What follows is a table of 6 crystals of three elements together with their minimum direct gap and refractive index. The values are not measured but calculated, using LDA as implemented in Quantum ESPRESSO. Before these calculations were made, the structures had been relaxed with a different method, r2SCAN.

\begin{tabular}{lrrr}
\hline
crystal & structure & minimum direct gap (eV) & long-wavelength refractive index \\
\hline
KNbO3 & P4mm & 2.422 & 2.4 \\
Li2HfF6 & P-31m & 7.659 & 1.5 \\
Ba2SrO3 & Cmcm & 2.594 & 2.1 \\
ZrHfO4 & P-4m2 & 4.315 & 2.3 \\
BaZrO3 & cubic perovskite & 3.316 & 2.2 \\
KTaO3 & R-3 & 4.659 & 1.9 \\
\hline
\end{tabular}

The refractive index broadly moves against the minimum direct gap, so that crystals whose minimum direct gap is larger tend to have a refractive index that is lower. Compare ZrHfO4 and Ba2SrO3. Although the minimum direct gap of ZrHfO4 is larger (4.315 eV against 2.594 eV), its refractive index (2.3) is higher than the 2.1 of Ba2SrO3. The minimum direct gaps range from 2.422 eV for KNbO3 up to 7.659 eV for Li2HfF6.